Using MACE 0.3.16 and MACE-MPA-0, the transverse speed of sound and Young's modulus were calculated for 10 crystals of space group Cm, as listed in the table below.

```
crystal      transverse speed of sound (km/s)  Young's modulus (GPa)
GaIn4Sb4N                                 1.8                     50
YAl3P3N                                   2.9                     66
Al4AsP3                                   4.0                    111
AlGaInSb2As                               2.2                     63
GaIn5As2N4                                2.3                     86
Ni7PdSi8                                  3.4                    185
SiGe4C5                                   4.1                    223
Mg3Zn2CuO6                                3.0                    100
GaIn5As3P3                                2.3                     69
Al2SiGeO7                                 4.6                    204
```

Crystals with a higher transverse speed of sound mostly have a higher Young's modulus as well. YAl3P3N does not fit this tendency. Its transverse speed of sound is higher than that of GaIn5As2N4 (2.9 km/s against 2.3 km/s), yet its Young's modulus is lower (66 GPa against 86 GPa). Splitting the table helps here: 3 crystals contain silicon, with a mean Young's modulus of 204 GPa, against 78 GPa for the others. Of all the crystals listed, SiGe4C5 comes out with the highest Young's modulus (223 GPa), while GaIn4Sb4N has the lowest (50 GPa).